Data set of films with (010) faces with density of states near the Fermi level and mean nearest-neighbour distance

Each row holds one of 10 films with (010) faces, together with its density of states near the Fermi level and mean nearest-neighbour distance. The values come from PBEsol calculations run in Quantum ESPRESSO 7.5.

\begin{tabular}{lrrrr}
\hline
crystal & crystal structure & film & DOS within 0.2 eV of the Fermi level (states/eV per atom) & mean nearest-neighbour distance (Å) \\
\hline
SiC(010) & Cm & 7.2 Å & 0.2 & 1.72 \\
HfTaNbC3(010) & Imm2 & 9.0 Å & 0.2 & 2.16 \\
RuWO4(010) & Cmmm & 10.3 Å & 0.4 & 1.94 \\
TiCoSi4(010) & Amm2 & 5.2 Å & 0.5 & 2.38 \\
RuGeO4(010) & Cmmm & 6.3 Å & 0.6 & 1.86 \\
TiSiGe(010) & C2/c & 8.4 Å & 0.6 & 2.54 \\
Zr2Ti2NbN5(010) & Immm & 4.4 Å & 0.6 & 2.13 \\
ZrSi(010) & Cmcm & 9.9 Å & 0.9 & 2.64 \\
BaSr(010) & Cmmm & 13.4 Å & 1.2 & 4.08 \\
HfTa3(010) & Cmmm & 11.8 Å & 1.4 & 2.82 \\
\hline
\end{tabular}

Sorting by density of states near the Fermi level brings out a trend: the mean nearest-neighbour distance is mostly larger where the density of states near the Fermi level is higher, even if not in every case. For RuGeO4(010) and HfTaNbC3(010) the tendency is reversed: density of states near the Fermi level 0.6 states/eV per atom against 0.2 states/eV per atom, mean nearest-neighbour distance 1.86 Å against 2.16 Å, so RuGeO4(010) has the higher density of states near the Fermi level but the smaller mean nearest-neighbour distance.